# Calculated gap between filled and empty levels and outward shift of the neighbours for point defects in crystals that contain nitrogen

Using VASP with PBEsol, I calculated the gap between filled and empty levels and outward shift of the neighbours of 7 point defects in crystals that contain nitrogen, as listed below.

| crystal | crystal structure | defect | gap between filled and empty levels (eV) | mean outward shift of neighbours (Å) |
|---|---|---|---|---|
| Al4GaN5 | R3m | Al-on-Ga antisite, cell of 40 atoms | 2.96 | -0.044 |
| Y2Sc2AlPN4 | Imm2 | Sc vacancy (6-fold site), cell of 29 atoms | 0.00 | -0.012 |
| ZnSnN2 | R3m | Sn-on-Zn antisite, cell of 28 atoms | 0.00 | 0.038 |
| YSc5N6 | P2/m | Y-on-Sc antisite (site 2 of 3), cell of 24 atoms | 0.00 | 0.059 |
| SiGeN2O | Cm | Ge vacancy, −2.25% biaxial strain in the (100) plane, cell of 29 atoms | 0.13 | 0.090 |
| Al2B3N5 | Cm | N vacancy (site 1 of 5), cell of 29 atoms | 0.00 | 0.160 |
| GaInB2N4 | I-4 | In-on-B antisite (site 2 of 2), cell of 32 atoms | 2.18 | 0.409 |

The outward shift of the neighbours ranged from -0.044 Å for the Al-on-Ga antisite in Al4GaN5 up to 0.409 Å for the In-on-B antisite in GaInB2N4. I could not see any clear link between the gap between filled and empty levels and the outward shift of the neighbours in these results.